This table covers 9 films that contain lead. It gives their surface energy and band gap, calculated with PBEsol. The program was GPAW 26.7.0.

```
crystal	crystal structure	film	surface energy (J/m²)	band gap (eV)
Pb3SeS2(10-10)	P-3m1	3.7 Å	0.516	0.71
Pb4TeSe3(100)	C2/m	21.4 Å	0.488	0.45
SnPb2Te2Se(10-10)	P-3m1	3.8 Å	0.553	0.00
PbBi(010)	P2_1/m	13.4 Å	0.416	0.00
NaInPtPb(110)	F-43m	7.3 Å	0.341	0.00
SnPbSe2(11-20)	R-3m	6.4 Å	0.556	0.00
LiPb(110)	CsCl type	9.9 Å	0.551	0.00
NaAuPb(110)	Fmmm	9.8 Å	0.491	0.00
SrPb(010)	Cmcm	18.3 Å	0.362	0.00
```

- Of all entries, SnPbSe2(11-20) has the highest surface energy: 0.556 J/m². At the other end is NaInPtPb(110), with 0.341 J/m².
- In this table the surface energy and the band gap show no clear relation.
- Pb4TeSe3(100) and NaAuPb(110) have nearly the same surface energy: 0.488 J/m² and 0.491 J/m². Their band gap differs clearly: 0.45 eV and 0.00 eV.
- Of the crystals listed, 4 contain selenium. Mean surface energy: 0.528 J/m². Mean for the remainder: 0.432 J/m².